For 12 crystals of space group P4mm, the density, volume per atom and formation energy were calculated with PET-MAD-S 1.6 using UPET. The results are tabulated below. The mean atomic mass was added from the formula and did not come from the calculations.

```
crystal      density (g/cm³)  mean atomic mass (u)  volume per atom (Å³)  formation energy (eV/atom)
Zr2As3Se               6.893                    81                  19.5                      −1.093
Cs2Na2PBr              3.328                    70                  35.1                      −0.952
Cs2Mg2SbP              3.994                    78                  32.4                      −0.752
Ba2VBiN4               6.906                    74                  17.8                      −0.578
CsTi2PC                3.697                    54                  24.4                      −0.558
YVCu2Si4               5.228                    47                  15.1                      −0.321
TiMoGe2                7.722                    72                  15.5                      −0.299
Ti2NbAl10W3            6.789                    63                  15.4                      −0.247
AlAg2Ir2As            11.457                   117                  17.0                      −0.197
NbWSi2Ge2              8.990                    80                  14.7                      −0.196
Ag3Au2Pd3             13.046                   130                  16.5                      −0.073
In3Au3As2N2            9.358                   111                  19.8                       0.493
```

The density was highest for Ag3Au2Pd3 (13.046 g/cm³) and lowest for Cs2Na2PBr (3.328 g/cm³). A higher density tended to go with a higher mean atomic mass in this table. Against this tendency, the mean atomic mass of YVCu2Si4 (47 u) was lower than that of Cs2Na2PBr (70 u), even though YVCu2Si4 had the higher density (5.228 g/cm³ against 3.328 g/cm³). Why Cs2Na2PBr was less dense than YVCu2Si4 despite heavier atoms: each atom took up more room (35.1 Å³ against 15.1 Å³). With density equal to mean atomic mass over volume per atom, this was the full explanation. TiMoGe2 and Zr2As3Se also went against the trend. TiMoGe2 had the higher density of the two (7.722 g/cm³ against 6.893 g/cm³), but its mean atomic mass was lower, at 72 u against 81 u for Zr2As3Se. The volume per atom of Zr2As3Se was 19.5 Å³, that of TiMoGe2 15.5 Å³. This larger volume outweighed the heavier atoms of Zr2As3Se, so Zr2As3Se came out less dense. Density being mean atomic mass over volume per atom, nothing else was needed to explain it. Mean density: 3.673 g/cm³ for the 3 crystals that contain phosphorus, 8.488 g/cm³ for the others.